Using SIESTA with PBE, we computed volume per atom, density and Debye temperature for 12 crystals of the Cu3Au type. The values follow. The column of mean atomic mass needs no calculation, since the formula fixes it.

```
crystal  volume per atom (Å³)  mean atomic mass (u)  density (g/cm³)  elastic Debye temperature (K)
Cd3Pd                    19.0                110.91              9.7                            206
Au3Pd                    17.3                174.33             16.8                            150
Ti3Ag                    17.2                 62.87              6.1                            240
Pd3Sn                    16.6                109.49             11.0                            281
CdPt3                    16.5                174.41             17.5                            219
NiAg3                    16.1                 95.58              9.8                            226
AgPd3                    15.9                106.78             11.2                            260
AlPt3                    15.1                153.06             16.8                            309
FePt3                    14.9                160.27             17.8                            296
FePd3                    14.7                 93.78             10.6                            325
Ir3Si                    14.1                151.19             17.8                            376
FeNi3                    11.1                 57.98              8.7                            466
```

The Debye temperature spans from 150 K for Au3Pd to 466 K for FeNi3. Crystals whose volume per atom is larger tend to have a lower Debye temperature. This does not hold for Ti3Ag and CdPt3. Although Ti3Ag has the larger volume per atom (17.2 Å³ against 16.5 Å³), its Debye temperature of 240 K is higher than the 219 K of CdPt3. In the series FeNi3 466 K, FePd3 325 K, FePt3 296 K, the Debye temperature decreases with each step down the group. For the 3 entries that contain iron, the mean Debye temperature comes to 362 K, compared with 252 K for the rest.